# Computed density of states near the Fermi level, outward shift of the neighbours and maximum shift of a host atom for a set of point defects in crystals that contain tungsten

For 18 point defects in crystals that contain tungsten, we report the density of states near the Fermi level, outward shift of the neighbours and maximum shift of a host atom as obtained from calculations with PBEsol, run in the unnamed plane-wave code.

```
crystal     crystal structure                                                     defect  DOS within 0.4 eV of the Fermi level (states/eV per atom)  mean outward shift of neighbours (Å)  max. shift of a host atom (Å)
Ti3W3Sb2                  R32                               Sb vacancy, cell of 31 atoms                                                      0.768                                  -0.1                          0.234
W2Si3Ge                  Cmmm                W vacancy (next to 10 Si), cell of 23 atoms                                                      0.234                                  -0.1                          0.071
RuWN                   P4/nmm                                W vacancy, cell of 23 atoms                                                      0.523                                   0.0                          0.827
TiW                    P2_1/m                               Ti vacancy, cell of 31 atoms                                                      1.216                                   0.0                          0.255
W6Mo                     C2/m         W vacancy (next to 1 Mo and 7 W), cell of 27 atoms                                                      0.499                                   0.0                          0.037
Ta4WMo5                P4/mmm                 Mo vacancy (site 1 of 3), cell of 39 atoms                                                      0.653                                   0.0                          0.024
NbW2CN2                    C2                         W-on-Nb antisite, cell of 24 atoms                                                      0.318                                   0.0                          0.025
Ta2W2Si7Ge                 Cm                 Si vacancy (site 4 of 7), cell of 35 atoms                                                      0.278                                   0.0                          0.182
ZrHfWMo3                  R3m                        Mo-on-Hf antisite, cell of 24 atoms                                                      0.625                                   0.0                          0.020
TaWMo                    I4mm                               Ta vacancy, cell of 26 atoms                                                      0.641                                   0.0                          0.028
TiW2CN2                 P-6m2                          C-on-N antisite, cell of 24 atoms                                                      0.295                                   0.0                          0.011
Ti5Ru4W                P4/mmm                 Ti vacancy (site 1 of 3), cell of 39 atoms                                                      0.596                                   0.0                          0.122
TaWMoS6                     –  S vacancy (next to 1 Ta and 2 W), sheet, cell of 26 atoms                                                      0.435                                   0.0                          0.070
WMo                      C2/m  W-on-Mo antisite (next to 4 Mo and 4 W), cell of 24 atoms                                                      0.557                                   0.0                          0.003
Ta2WC3                   Cmcm                                W vacancy, cell of 23 atoms                                                      0.294                                   0.0                          0.171
TaWMo2N4                P-6m2        N vacancy (next to 3 Mo and 3 Ta), cell of 31 atoms                                                      0.387                                   0.0                          0.033
Ti3W3C5                    Cm                  C vacancy (site 2 of 3), cell of 32 atoms                                                      0.371                                   0.0                          0.071
TiWSi3C5                 P3m1                 Si vacancy (site 3 of 3), cell of 39 atoms                                                      0.290                                   0.2                          0.247
```

- The densities of states near the Fermi level do not follow the maximum shifts of a host atom in any clear way across this set.
- Taken together, the 7 crystals in the table that contain molybdenum reach a mean maximum shift of a host atom of 0.031 Å, while the others average 0.201 Å.
- The maximum shift of a host atom ranges from 0.003 Å for the W-on-Mo antisite in WMo up to 0.827 Å for the W vacancy in RuWN.